## Calculated band gap, effective hole mass and effective electron mass for crystals that contain oxygen

The table below lists band gap, effective hole mass and effective electron mass for 11 crystals that contain oxygen. All values were calculated with mBJ in VASP. The structures were not relaxed with the method used here. That step was done with r2SCAN.

| crystal | structure | band gap (eV) | hole mass (mₑ) | electron mass (mₑ) |
|---|---|---|---|---|
| MgTiO3 | C2/m | 4.401 | 3.2 | 1.826 |
| Mg4Zn3O7 | R-3m | 4.262 | 1.6 | 0.463 |
| ZrHfSn2O8 | P-1 | 4.177 | 2.1 | 0.508 |
| CaZrIn2O6 | R32 | 4.107 | 1.7 | 1.176 |
| Zr2HfTiO8 | Cmm2 | 3.513 | 2.4 | 1.418 |
| SiSn3O8 | Immm | 3.320 | 1.7 | 0.311 |
| LuGe3H3O6 | R3m | 3.007 | 3.7 | 0.999 |
| SrCaPt2O6 | P-6m2 | 2.824 | 2.1 | 1.281 |
| BaSr2Ti3O9 | P-3m1 | 2.757 | 1.4 | 0.782 |
| Mg4ZnHgO6 | P-3m1 | 1.996 | 1.8 | 0.873 |
| CdSnO2 | P2_1/m | 1.243 | 1.0 | 0.498 |

The effective electron mass ranges from 0.311 mₑ for SiSn3O8 to 1.826 mₑ for MgTiO3. Crystals with a larger effective hole mass mostly have a larger effective electron mass as well. It is a tendency, not a strict rule. Compare ZrHfSn2O8 with CaZrIn2O6. ZrHfSn2O8 has the larger effective hole mass of the two, 2.1 mₑ against 1.7 mₑ. Its effective electron mass is still smaller, 0.508 mₑ against 1.176 mₑ. Calculations like these do not show whether all of these crystals can be made. Some of them exist only on paper.